The table below lists the effective hole mass and minimum direct gap of 9 sheets that contain zirconium. All values were calculated with GLLB-SC in GPAW. All structures were first relaxed with PBE+D3(BJ). Only then were the listed properties calculated, with a different method.

```
crystal            form  hole mass (mₑ)  minimum direct gap (eV)
ZrBrN          2 layers           0.584                    3.515
ZrS2           2 layers           0.325                    2.882
ZrHf3S8        2 layers           0.308                    2.171
ZrHfS4         3 layers           0.319                    2.105
ZrSeS          3 layers           0.270                    1.923
Zr2PtSnS8  single layer           0.586                    1.904
ZrHfSe2S2  single layer           0.226                    1.464
ZrGeTe4    single layer           0.200                    1.250
ZrHfSe4    single layer           0.213                    1.137
```

Among these crystals the effective hole mass is largest for Zr2PtSnS8 and smallest for ZrGeTe4, with values of 0.586 mₑ and 0.200 mₑ. Broadly, the minimum direct gap follows the effective hole mass: a larger effective hole mass mostly goes with a larger minimum direct gap. Compare Zr2PtSnS8 with ZrHf3S8: the effective hole mass of Zr2PtSnS8 is larger (0.586 mₑ against 0.308 mₑ), while its minimum direct gap is smaller (1.904 eV against 2.171 eV). This runs against the tendency. Although the effective hole mass of ZrBrN (0.584 mₑ) is close to that of Zr2PtSnS8 (0.586 mₑ), their minimum direct gaps are well apart, at 3.515 eV and 1.904 eV. The 3 crystals that contain selenium have a mean effective hole mass of 0.236 mₑ. For the others the mean is 0.387 mₑ.